The table lists the band gaps of 12 crystals of space group Cm that contain sulfur, calculated with r2SCAN+rVV10 in the unnamed code. The crystal structures were relaxed beforehand with PBE+D3(BJ). The column of mean atomic mass is taken from the formula alone.

| crystal | mean atomic mass (u) | band gap (eV) |
|---|---|---|
| NbW2Se2S4 | 83 | 0.000 |
| TaNbWS6 | 72 | 0.000 |
| Hf2Te2SeS | 121 | 0.000 |
| VWMo2SO7 | 48 | 0.000 |
| In4TeSe2S | 97 | 0.623 |
| In6Se5S | 93 | 0.761 |
| WMo3Se4S4 | 76 | 0.864 |
| W2Mo2Se7S | 95 | 0.866 |
| Sn4Se3S5 | 73 | 0.897 |
| W2SeS3 | 90 | 0.963 |
| WTeS | 114 | 0.980 |
| Ga6TeSe3S2 | 71 | 1.247 |

In this table, band gap and mean atomic mass show no clear relation.